Calculated values of the net spin moment per atom and surface energy are reported for 10 films with (001) faces. All calculations were performed with VASP at the PBEsol level.

| crystal | crystal structure | film | net moment per atom (μB) | surface energy (J/m²) |
|---|---|---|---|---|
| MnO(001) | rock salt | 6.5 Å | 2.4 | 0.62 |
| MnAu2(001) | I4/mmm | 8.7 Å | 1.5 | 1.62 |
| MnGe(001) | P2_13 | 7.0 Å | 1.1 | 1.64 |
| NiCu(001) | C2/m | 3.8 Å | 0.1 | 2.06 |
| HfVO4(001) | P2_1 | 5.0 Å | 0.2 | 2.45 |
| Co2Rh(001) | Immm | 11.5 Å | 1.3 | 2.59 |
| Co(001) | fcc | 12.1 Å | 1.7 | 2.92 |
| Fe(001) | bcc | 4.2 Å | 2.7 | 2.95 |
| MnFe2(001) | Fmmm | 6.0 Å | 1.7 | 2.96 |
| CrB(001) | Cmcm | 21.7 Å | 0.1 | 4.32 |

The surface energy and the net spin moment per atom of the listed crystals do not appear to be correlated in any clear way.